# Values of density, formation energy and mean nearest-neighbour distance calculated for crystals that contain silver

Below are the density, formation energy and mean nearest-neighbour distance of 15 crystals that contain silver, obtained from PBE calculations in VASP. The column of mean atomic mass is fixed by the composition and does not depend on the calculations.

```
crystal       structure  density (g/cm³)  formation energy (eV/atom)  mean nearest-neighbour distance (Å)  mean atomic mass (u)
Cu3Ag3AsN          Pmmm              5.4                      0.5664                                 2.15                    75
Ni3AgBi           P-6m2             10.0                      0.3029                                 2.51                    99
Cu3Ag3Bi2          Pmm2             10.1                      0.1490                                 2.74                   117
Ag2Pb            P6/mmm             10.4                      0.1240                                 2.96                   141
In3Ag3SnSb           Pm              7.6                      0.0332                                 2.87                   114
In2AgSn          P4/mmm              7.8                      0.0230                                 3.12                   114
InAg5Sn2           Pmm2              9.0                      0.0141                                 2.99                   111
Ni3Ag2PdSn2          Pm              9.8                     −0.0770                                 2.68                    92
Sr2Ag2PbAs        P-6m2              6.5                     −0.5395                                 2.95                   112
KAgN2O4              Cm              2.6                     −0.5637                                 1.57                    30
AlAgSeS      I2_12_12_1              4.4                     −0.6873                                 2.39                    61
Rb3AgO2            R-3c              4.2                     −0.8965                                 2.45                    66
AlAgSeO             R3m              4.9                     −1.0803                                 2.33                    57
K2AgSbCl6         Fm-3m              2.8                     −1.2443                                 2.88                    52
Sr2TlAgO4        P4/mmm              5.9                     −1.4162                                 2.25                    69
```

Ordered by formation energy, the crystals fall roughly into the same order of mean atomic mass. One departure from this trend concerns Cu3Ag3AsN and In2AgSn. Although the formation energy of Cu3Ag3AsN is higher (0.5664 eV/atom versus 0.0230 eV/atom), its mean atomic mass is lower (75 u versus 114 u). KAgN2O4 and Sr2TlAgO4 also break the trend: the formation energy of KAgN2O4 is higher, at −0.5637 eV/atom compared with −1.4162 eV/atom, yet its mean atomic mass is lower, at 30 u compared with 69 u. No crystal in the table exceeds Cu3Ag3AsN in formation energy, at 0.5664 eV/atom, and none falls below Sr2TlAgO4, at −1.4162 eV/atom. Crystals that contain oxygen, 4 in number, average −0.9892 eV/atom in formation energy, while the remainder average −0.1214 eV/atom.

Volumes from PBE tend to be slightly larger than measured ones, so the densities come out slightly too low. The calculations leave open whether each of these crystals can be made, and several exist only as theoretical structures.